The values in the table are computed ones: the band gap and effective electron mass of 10 crystals of space group R-3m, from PBE runs in VASP.

| crystal | band gap (eV) | electron mass (mₑ) |
|---|---|---|
| YSc2Al2N5 | 0.46 | 0.32 |
| Hf5SiN8 | 1.08 | 0.33 |
| RbLuS2 | 2.32 | 0.52 |
| Zr3Ge3N8 | 1.20 | 0.54 |
| LiAlF4 | 6.40 | 0.58 |
| TiSn3S8 | 0.55 | 0.63 |
| YbMnO2 | 0.45 | 0.65 |
| LiTaN2 | 1.31 | 0.68 |
| ScAuF4 | 0.56 | 0.69 |
| K2ZrB2O6 | 3.53 | 1.08 |

Knowing the effective electron mass of a crystal in this table tells you little about its band gap.